The table below gives the surface energy, density of states near the Fermi level and work function for 9 films that contain tantalum. All numbers come from PBE calculations run in GPAW.

```
crystal	crystal structure	film	surface energy (J/m²)	DOS within 0.2 eV of the Fermi level (states/eV per atom)	work function (eV)
Ta3NbC4(110)	P4/mmm	11.2 Å	1.53	0.33	3.64
TaCu(11-20)	WC type	8.4 Å	1.97	0.96	3.80
Ta4WC5(100)	I4/m	7.1 Å	2.02	0.35	3.82
TaSiC2(11-20)	P6_3mc	6.4 Å	1.79	0.25	3.95
TaFeN2(11-20)	P-6m2	4.4 Å	1.90	0.60	4.03
TaNbCN(010)	Cm	9.0 Å	2.72	0.57	4.17
TaN(10-10)	P-62m	16.6 Å	2.67	0.25	4.38
TaNbMo3(11-20)	R3m	6.8 Å	2.80	1.10	4.61
TaIrSi(010)	Pnma	7.6 Å	2.83	0.68	4.84
```

The work function and the surface energy seem to rise together. There may be exceptions to this. The trend does not hold for TaSiC2(11-20) and TaCu(11-20). TaSiC2(11-20) has a work function of 3.95 eV, while TaCu(11-20) has 3.80 eV. However, TaSiC2(11-20) has a surface energy of 1.79 J/m², which is lower than the 1.97 J/m² of TaCu(11-20). The mean work function differs between two groups. It is 3.90 eV for the 4 crystals that contain carbon. It is 4.33 eV for the others.